Calculated distance to the site's neighbours and change in volume per atom of point defects in crystals that contain arsenic

This table gathers distance to the site's neighbours and change in volume per atom for 10 point defects in crystals that contain arsenic. All of them came from PET-OMat-S calculations run in UPET.

```
crystal     crystal structure                                                               defect  mean distance to neighbours (Å)  change in volume (%)
Sr2AgPtAs2              P-6m2                                           Mg-doped, cell of 24 atoms                           2.5337                   0.4
LuAsO4               I4_1/amd                                            P-doped, cell of 48 atoms                           1.5618                  -1.2
Ga2In2AsN3                R3m                                           Mg-doped, cell of 32 atoms                           2.1258                  -1.8
In6SbAs2P3               P31m                                                             5.56% Pb                           2.7723                   1.2
Li7VAs4                  C2/c                                           Si-doped, cell of 24 atoms                           2.6274                   0.2
Ga2SbAs                  P3m1                                                                25% S                           2.5772                   0.7
Al2Ga2As3P              P-4m2  Ge-doped, +0.5% biaxial strain in the (001) plane, cell of 32 atoms                           2.4884                   0.1
Ga4As3P                   R3m                                           Bi-doped, cell of 32 atoms                           2.6571                   2.3
GaAlAs2                 P-4m2                                           In-doped, cell of 32 atoms                           2.6362                   1.3
GaInAsP                  Pmm2                                            S-doped, cell of 32 atoms                           2.6131                   0.6
```

Where the distance to the site's neighbours was larger, the change in volume per atom was usually larger too. The tendency did not hold for Si-doped Li7VAs4 and Ga2SbAs with 25% S. Although Si-doped Li7VAs4 had the larger distance to the site's neighbours, 2.6274 Å against 2.5772 Å, its change in volume per atom was smaller (0.2 % against 0.7 %).